## Computed values of formation energies for crystals of two elements

Calculations with LDA in GPAW 26.7.0 were carried out for 13 crystals of two elements, and the resulting formation energies are tabulated below. It should be kept in mind that the mean atomic mass depends only on the formula and is not a computed result.

```
crystal,structure,mean atomic mass (u),formation energy (eV/atom)
W2N,I4_1/amd,127.2,-0.396
Nb3Cd,Pm-3n,97.8,0.134
Si5Sn,P3m1,43.2,0.099
InAs,zinc blende,94.9,-0.212
Au3Sn,P-6m2,177.4,0.070
AlP,rock salt,29.0,-0.392
NbMo,R-3m,94.4,-0.101
Co4Ru3,C2/m,77.0,0.123
BaAl4,I4/mmm,49.1,-0.269
NaAg2,cubic Laves,79.6,-0.067
RhSn,P2_13,110.8,-0.491
As3P,R-3m,63.9,0.022
ZrSi2,Fddd,49.1,-0.662
```

No clear relation between the formation energy and the mean atomic mass can be seen in this table. Although the formation energy is almost equal for W2N (-0.396 eV/atom) and AlP (-0.392 eV/atom), a clear difference in mean atomic mass is found, 127.2 u compared with 29.0 u. The highest formation energy in the table is found for Nb3Cd, at 0.134 eV/atom, and the lowest formation energy for ZrSi2, at -0.662 eV/atom.